## Results for point defects in crystals that contain tantalum, substitution energy, distance to the site's neighbours and gap between filled and empty levels

Here are the calculated substitution energy, distance to the site's neighbours and gap between filled and empty levels for 8 point defects in crystals that contain tantalum, obtained with r2SCAN+D3(BJ)-ATM in the unnamed plane-wave code.

```
crystal    crystal structure                      defect  substitution energy (eV)  mean distance to neighbours (Å)  gap between filled and empty levels (eV)
TaAs                  I4_1md   W-doped, cell of 36 atoms                       1.5                           2.5840                                     0.000
Ba2LaTaO6                R-3   S-doped, cell of 30 atoms                       2.7                           2.5457                                     3.279
Mg2TaN3                 C2/m  Mo-doped, cell of 36 atoms                       3.1                           2.1134                                     0.089
YTaO4                   P2/c  Ca-doped, cell of 24 atoms                       4.5                           2.4234                                     0.000
LiTaO3                   R3c  Sb-doped, cell of 70 atoms                       5.5                           1.9821                                     4.392
Ca2Ta2O7               Fd-3m  Se-doped, cell of 44 atoms                       6.1                           2.4201                                     2.071
ScTaO4                  P2/c  Bi-doped, cell of 24 atoms                       8.1                           2.0960                                     2.765
Ta2O5                   Cmmm  Au-doped, cell of 28 atoms                      13.1                           1.9747                                     1.028
```

The distance to the site's neighbours ranges from 1.9747 Å for Au-doped Ta2O5 to 2.5840 Å for W-doped TaAs. As a tendency, a larger distance to the site's neighbours goes with a lower substitution energy. An exception is Ca-doped YTaO4: its distance to the site's neighbours is larger than that of Mo-doped Mg2TaN3 (2.4234 Å against 2.1134 Å), yet its substitution energy is higher (4.5 eV against 3.1 eV).

All defects here are neutral. Their energies refer to atoms exchanged with the pure elements.